For 16 crystals that contain potassium, the table gives the minimum direct gap, volume per atom and density as calculated with PBEsol in VASP. The mean atomic mass is not a result of the calculations but follows from the formula.

<table>
<tr><th>crystal</th><th>structure</th><th>mean atomic mass (u)</th><th>minimum direct gap (eV)</th><th>volume per atom (Å³)</th><th>density (g/cm³)</th></tr>
<tr><td>KLaHfPbO6</td><td>F-43m</td><td>65.97</td><td>2.7</td><td>14.23</td><td>7.700</td></tr>
<tr><td>KSn2BiO6</td><td>Amm2</td><td>58.15</td><td>2.1</td><td>13.69</td><td>7.056</td></tr>
<tr><td>KNaTa2O6</td><td>P4/mmm</td><td>52.00</td><td>2.3</td><td>12.51</td><td>6.901</td></tr>
<tr><td>KLaHfTiO6</td><td>Pmm2</td><td>50.04</td><td>2.5</td><td>12.81</td><td>6.486</td></tr>
<tr><td>KTaO3</td><td>Pnma</td><td>53.61</td><td>1.7</td><td>15.10</td><td>5.895</td></tr>
<tr><td>KLiNb2O6</td><td>R3</td><td>32.78</td><td>2.7</td><td>12.39</td><td>4.392</td></tr>
<tr><td>K2CdSe2O6</td><td>R-3m</td><td>40.41</td><td>4.0</td><td>16.14</td><td>4.157</td></tr>
<tr><td>K3AuO</td><td>Pm-3m</td><td>66.05</td><td>0.5</td><td>28.20</td><td>3.889</td></tr>
<tr><td>Cs2K3AgTeO2</td><td>P-4m2</td><td>72.29</td><td>1.2</td><td>33.23</td><td>3.612</td></tr>
<tr><td>K2TiSb2S6</td><td>P-3</td><td>51.09</td><td>0.8</td><td>25.15</td><td>3.372</td></tr>
<tr><td>KScTeS</td><td>Pmm2</td><td>60.93</td><td>1.5</td><td>35.93</td><td>2.816</td></tr>
<tr><td>K3SeF</td><td>Pm-3m</td><td>43.05</td><td>2.3</td><td>26.12</td><td>2.737</td></tr>
<tr><td>KAlSiO4</td><td>P31c</td><td>22.59</td><td>4.5</td><td>14.49</td><td>2.590</td></tr>
<tr><td>KAlO2</td><td>Fd-3m</td><td>24.52</td><td>2.9</td><td>16.06</td><td>2.536</td></tr>
<tr><td>K2CO3</td><td>P2_1/c</td><td>23.03</td><td>3.8</td><td>15.70</td><td>2.437</td></tr>
<tr><td>KHS</td><td>Pmc2_1</td><td>24.06</td><td>3.0</td><td>30.67</td><td>1.302</td></tr>
</table>

As a tendency, crystals whose minimum direct gap is larger have a lower mean atomic mass. An exception is KLaHfPbO6: its minimum direct gap is larger than that of K2TiSb2S6 (2.7 eV against 0.8 eV), yet its mean atomic mass is higher (65.97 u against 51.09 u). The minimum direct gap of KAlSiO4, 4.5 eV, is the largest in the table, and that of K3AuO, 0.5 eV, is the smallest.